We take 14 point defects in crystals that contain aluminium and compare their distance to the site's neighbours and change in volume per atom, calculated with MACE-MPA-0 using MACE.

```
crystal     crystal structure                                                               defect  mean distance to neighbours (Å)  change in volume (%)
Al2GaN3                    R3                                           Fe-doped, cell of 48 atoms                            1.996                 0.067
Al3SbAs2                 P3m1                                                               25% Se                            2.595                -1.515
Ti6AlGaC2              P4/mmm                                                             16.7% Mg                            2.157                 2.271
Al2InSb3                   Cm                                           Mg-doped, cell of 24 atoms                            2.792                 1.335
AlN                 rock salt                                                              6.25% C                            2.017                 1.639
AlFeCu3Pd3              P-4m2                                                             16.7% Ga                            2.665                 1.194
Zr2Al4C5                 R-3m                                                             8.33% Sn                            2.198                 1.878
Al3Ag                  P4/mmm                      8.33% Si, −1% biaxial strain in the (001) plane                            2.860                -0.323
Al3GaIn2N6                 Cm                                                             16.7% Hg                            2.256                 4.038
AlGa2N3                 I-4m2                                           Ge-doped, cell of 30 atoms                            2.276                 5.262
AlIn3P4                 P-42m  Cd-doped, −2.4% biaxial strain in the (001) plane, cell of 32 atoms                            2.561                 1.133
AlIn2N3                  P3m1                                           Si-doped, cell of 36 atoms                            1.862                -0.022
Al5GaN6                  P3m1                                           Ge-doped, cell of 48 atoms                            1.913                 0.943
AlGaPN                   Pmm2                                           Zn-doped, cell of 32 atoms                            2.213                -0.413
```

In this table, distance to the site's neighbours and change in volume per atom show no clear relation. Ge-doped AlGa2N3 has the largest change in volume per atom in the table, 5.262 %, while Al3SbAs2 with 25% Se has the smallest, -1.515 %.